This table brings together the maximum atomic spin moment and Fermi velocity of 6 crystals of the CdI2 type. The numbers come from calculations with PBE in GPAW. The geometries used here come from an earlier relaxation with PBEsol.

| crystal | max. spin moment of an atom (μB) | mean Fermi velocity (×10⁵ m/s) |
|---|---|---|
| Ni2Pt | 0.8 | 2.904 |
| VCo2 | 0.9 | 2.656 |
| VFe2 | 1.0 | 2.717 |
| Co2Cu | 1.6 | 3.837 |
| Co2Ir | 1.7 | 3.204 |
| Co2Pd | 1.8 | 3.887 |

At the top of the range, the Fermi velocity of Co2Pd is highest, at 3.887 ×10⁵ m/s. At the bottom sits VCo2, with 2.656 ×10⁵ m/s. The Fermi velocity and the maximum atomic spin moment follow each other fairly well. A higher Fermi velocity usually means a larger maximum atomic spin moment. Compare Ni2Pt with VCo2: the Fermi velocity is higher for Ni2Pt (2.904 ×10⁵ m/s against 2.656 ×10⁵ m/s), while the maximum atomic spin moment is smaller (0.8 μB against 0.9 μB).